The table lists the Young's modulus and elastic constant C11 of 17 crystals that contain scandium, calculated with r2SCAN in the unnamed plane-wave code. Mean atomic mass is determined by the formula and was not calculated.

| crystal | Young's modulus (GPa) | C11 (GPa) | mean atomic mass (u) |
|---|---|---|---|
| Sc3InN4 (Pm-3m) | 351 | 369.33 | 38.21 |
| CuScO2 (R-3m) | 133 | 224.42 | 35.12 |
| ScInN2 (P3m1) | 128 | 230.78 | 46.95 |
| LaScAl2O6 (P-3m1) | 191 | 231.77 | 33.38 |
| LaScPb (I4/mmm) | 73 | 89.28 | 130.36 |
| ScCo (CsCl type) | 175 | 227.44 | 51.94 |
| Sc3ZrN4 (Pm-3m) | 425 | 471.43 | 35.27 |
| ScInO3 (R3c) | 200 | 308.45 | 41.55 |
| ScZnAlO4 (R3m) | 199 | 296.74 | 28.76 |
| ScAlGaInO6 (R3) | 251 | 367.57 | 35.25 |
| Y3Sc2InP6 (P3m1) | 136 | 169.62 | 54.77 |
| LaSc2N3 (P-3m1) | 270 | 295.13 | 45.14 |
| ScAlIn2N4 (P-42m) | 165 | 214.15 | 44.70 |
| ScAl2GaO6 (R3) | 288 | 408.44 | 26.46 |
| ScCd (CsCl type) | 96 | 95.66 | 78.68 |
| ScRu (CsCl type) | 151 | 262.76 | 73.01 |
| ScIn3N4 (P3m1) | 144 | 227.41 | 55.68 |

Sc3ZrN4 shows the highest elastic constant C11 of the set, 471.43 GPa, and LaScPb the lowest, 89.28 GPa. The elastic constant C11 and the Young's modulus broadly increase together across the table. An exception is ScInN2. With a higher elastic constant C11 than ScAlIn2N4 (230.78 GPa and 214.15 GPa), it has the lower Young's modulus (128 GPa and 165 GPa). Likewise, the elastic constant C11 of ScInO3 is higher than that of LaSc2N3 (308.45 GPa against 295.13 GPa), but its Young's modulus, at 200 GPa, is lower than that of LaSc2N3 (270 GPa).